Below are 21 crystals of two elements with their maximum lasting d-shell moment, Sommerfeld coefficient and quasiparticle mass enhancement, as calculated in w2dynamics 1.1.5 on the bands of Quantum ESPRESSO 7.5 with PBEsol+DMFT. We relaxed the structures with r2SCAN first and then ran the calculations on them. The DMFT results are for the paramagnetic state at 600 K.

<table>
<tr><th>crystal</th><th>max. lasting moment of a d shell (μB)</th><th>Sommerfeld coefficient γ (mJ/(K²·mol of atoms))</th><th>mass enhancement</th></tr>
<tr><td>Fe3As (Cu3Au type)</td><td>1.91</td><td>44.3</td><td>5.3</td></tr>
<tr><td>CrB2 (P6/mmm)</td><td>1.07</td><td>6.3</td><td>2.6</td></tr>
<tr><td>VS2 (rutile)</td><td>0.46</td><td>3.1</td><td>1.4</td></tr>
<tr><td>Pt3Ru (Cu3Au type)</td><td>0.40</td><td>4.3</td><td>1.1</td></tr>
<tr><td>Ti3Cu4 (I4/mmm)</td><td>0.39</td><td>2.3</td><td>1.3</td></tr>
<tr><td>TiCu2 (Cmcm)</td><td>0.32</td><td>1.4</td><td>1.4</td></tr>
<tr><td>V3Ge (Pm-3n)</td><td>0.30</td><td>6.0</td><td>1.3</td></tr>
<tr><td>V8N (P4_2/mnm)</td><td>0.24</td><td>3.2</td><td>1.3</td></tr>
<tr><td>Ti3Ru (Cmcm)</td><td>0.21</td><td>2.6</td><td>1.2</td></tr>
<tr><td>AlNi3 (Cu3Au type)</td><td>0.15</td><td>5.0</td><td>1.7</td></tr>
<tr><td>Ti2N (P-31m)</td><td>0.13</td><td>2.2</td><td>1.2</td></tr>
<tr><td>VMo2 (I4/mmm)</td><td>0.11</td><td>1.4</td><td>1.2</td></tr>
<tr><td>MoSi2 (Cmcm)</td><td>0.07</td><td>0.9</td><td>1.1</td></tr>
<tr><td>Mo2Si (P-31m)</td><td>0.07</td><td>1.0</td><td>1.1</td></tr>
<tr><td>Ni3Si (Cu3Au type)</td><td>0.07</td><td>1.8</td><td>1.5</td></tr>
<tr><td>CuPd2 (I4/mmm)</td><td>0.07</td><td>2.8</td><td>1.1</td></tr>
<tr><td>TiSe2 (P4_2/mnm)</td><td>0.06</td><td>0.2</td><td>1.1</td></tr>
<tr><td>AlNi (P2_13)</td><td>0.04</td><td>0.9</td><td>1.2</td></tr>
<tr><td>WMo (Cmmm)</td><td>0.03</td><td>1.3</td><td>1.1</td></tr>
<tr><td>Al5Ni (I4/mcm)</td><td>0.02</td><td>0.5</td><td>1.0</td></tr>
<tr><td>RhSn2 (fluorite)</td><td>0.00</td><td>0.9</td><td>1.0</td></tr>
</table>

The Sommerfeld coefficient ranges from 0.2 mJ/(K²·mol of atoms) for TiSe2 up to 44.3 mJ/(K²·mol of atoms) for Fe3As. There is a rough trend that the Sommerfeld coefficient is larger where the maximum lasting d-shell moment is larger. TiCu2 and CuPd2 go the other way. Although the maximum lasting d-shell moment of TiCu2 (0.32 μB) is larger than that of CuPd2 (0.07 μB), the Sommerfeld coefficient of TiCu2 (1.4 mJ/(K²·mol of atoms)) is smaller than that of CuPd2 (2.8 mJ/(K²·mol of atoms)).